The table below lists the maximum gap near the Fermi level, distance to the site's neighbours and change in volume per atom of 6 tin-doped crystals, all calculated with r2SCAN in the unnamed code.

| crystal | crystal structure | defect | max. gap near the Fermi level (eV) | mean distance to neighbours (Å) | change in volume (%) |
|---|---|---|---|---|---|
| ScGaIn2O6 | R3 | Sn-doped, cell of 40 atoms | 2.8 | 2.08 | 2.427 |
| Si2CN4 | Aea2 | Sn-doped, cell of 28 atoms | 2.3 | 1.88 | -2.593 |
| Zn3GaInO6 | R3m | Sn-doped, cell of 44 atoms | 1.3 | 2.11 | 0.515 |
| RuP3 | P-1 | Sn-doped, cell of 48 atoms | 1.0 | 2.45 | 1.698 |
| AlAgTe2 | I-42d | Sn-doped, cell of 32 atoms | 0.9 | 2.68 | -0.572 |
| In6SbAs2P3 | P31m | Sn-doped, cell of 36 atoms | 0.2 | 2.66 | 0.900 |

Sorting the crystals by change in volume per atom reveals no consistent pattern in their maximum gap near the Fermi level. If the table is divided into the 3 crystals that contain indium and the others, the mean change in volume per atom of the two groups is 1.281 % and -0.489 % respectively. In this set, Sn-doped ScGaIn2O6 stands at the top in change in volume per atom, with 2.427 %, and Sn-doped Si2CN4 at the bottom, with -2.593 %.